**Survey of ionisation energy, band gap and electron affinity in films that contain oxygen**

Using GPAW with PBEsol+D3(BJ), we computed the ionisation energy, band gap and electron affinity for a set of 10 films that contain oxygen, listed in the table that follows. We took structures that had already been relaxed with PBEsol.

| crystal | crystal structure | film | ionisation energy (eV) | band gap (eV) | electron affinity (eV) |
|---|---|---|---|---|---|
| MgZn3O4(11-20) | P3m1 | 8.1 Å | 5.940 | 1.6 | 4.296 |
| MgO(10-10) | wurtzite | 11.4 Å | 5.504 | 2.8 | 2.720 |
| In2O3(0001) | R-3c | 7.3 Å | 6.763 | 1.6 | 5.151 |
| SnSiO4(100) | P-42_1m | 4.5 Å | 7.968 | 2.6 | 5.338 |
| ZnSiO3(100) | C2/m | 11.8 Å | 6.423 | 1.5 | 4.902 |
| Ga3InO6(100) | – | 12 Å, In at the surface | 6.745 | 2.1 | 4.618 |
| Bi2TeO2(101) | I4/mmm | 11.4 Å | 3.867 | 0.6 | 3.255 |
| SiO2(0001) | P3_221 | 7.3 Å | 8.271 | 3.8 | 4.500 |
| GeO2(100) | P4_12_12 | 7.5 Å | 7.550 | 2.7 | 4.856 |
| GeTe2O6(010) | P2_1/c | 13.7 Å | 6.535 | 2.4 | 4.162 |

At the top of the range, the ionisation energy of SiO2(0001) is highest, at 8.271 eV. At the bottom sits Bi2TeO2(101), with 3.867 eV. Sorting the table by electron affinity shows that the ionisation energy mostly increases along with it, in the sense that a larger electron affinity tends to go with a higher ionisation energy.

Not every crystal fits, though. In2O3(0001) has an electron affinity of 5.151 eV against 4.500 eV for SiO2(0001), but its ionisation energy, at 6.763 eV, is lower than the 8.271 eV of SiO2(0001). The mean ionisation energy is 7.554 eV among the 3 crystals that contain silicon and 6.129 eV among the rest.